Calculated elastic constant C33, longitudinal speed of sound, elastic constant C44 and Young's modulus for crystals that contain arsenic

I ran PBE calculations in the unnamed plane-wave code for 13 crystals that contain arsenic. The table gives their elastic constant C33, longitudinal speed of sound, elastic constant C44 and Young's modulus.

| crystal | C33 (GPa) | longitudinal speed of sound (km/s) | C44 (GPa) | Young's modulus (GPa) |
|---|---|---|---|---|
| In3Sb2As (I-4m2) | 58.12 | 3.5 | 26.53 | 53 |
| In3BAs2P2 (R3m) | 140.47 | 4.5 | 27.53 | 72 |
| Ga6As (R-3m) | 74.64 | 4.0 | 27.99 | 67 |
| KPd2As2 (P4/mmm) | 43.76 | 3.3 | 31.86 | 51 |
| Ga3BiAs2 (I-4m2) | 77.05 | 3.8 | 33.86 | 71 |
| In3As2P (I-4m2) | 75.35 | 4.1 | 35.19 | 69 |
| In3AsP2 (I-4m2) | 79.47 | 4.4 | 37.52 | 73 |
| Ga2AsP (R3m) | 145.67 | 5.3 | 40.63 | 112 |
| Ga5As2P3 (R3m) | 149.15 | 5.4 | 41.57 | 115 |
| GaAlAs2 (P-4m2) | 101.35 | 5.2 | 50.98 | 100 |
| AlGa2As3 (I-4m2) | 100.92 | 5.1 | 51.05 | 100 |
| Ga3As2P (I-4m2) | 107.55 | 5.1 | 54.97 | 108 |
| TaAs (I4_1md) | 252.47 | 5.1 | 91.46 | 251 |

Ga5As2P3 comes out with the highest longitudinal speed of sound, 5.4 km/s. At the other end is KPd2As2, with 3.3 km/s. Crystals with a higher Young's modulus mostly have a higher longitudinal speed of sound as well. It is a tendency, not a strict rule. TaAs and Ga2AsP go against this. TaAs has the higher Young's modulus, 251 GPa against 112 GPa. Yet its longitudinal speed of sound is lower, 5.1 km/s against 5.3 km/s. Averaged over the 7 crystals that contain gallium, the longitudinal speed of sound is 4.8 km/s. For the rest it is 4.2 km/s.